Below are effective electron mass and maximum atomic spin moment for 6 crystals that contain manganese. Every value comes from PBEsol calculations done in VASP 6.6.1.

```
crystal	structure	electron mass (mₑ)	max. spin moment of an atom (μB)
MnAsPO6	P312	0.40	4.52
La2Ti3MnO10	I-4m2	0.58	4.37
SrMnSeO6	P312	0.79	2.62
MnCdTeSe	R3m	0.79	4.30
RbMnCuS2	I-4m2	0.86	3.71
Mn4ZnCdO8	F222	0.93	3.48
```

On the whole, effective electron mass and maximum atomic spin moment move in opposite directions. Where the effective electron mass is larger, the maximum atomic spin moment is mostly smaller. Compared with SrMnSeO6, RbMnCuS2 has a larger effective electron mass, 0.86 mₑ against 0.79 mₑ, and nevertheless a larger maximum atomic spin moment, 3.71 μB against 2.62 μB. Range of maximum atomic spin moment: from 2.62 μB for SrMnSeO6 up to 4.52 μB for MnAsPO6.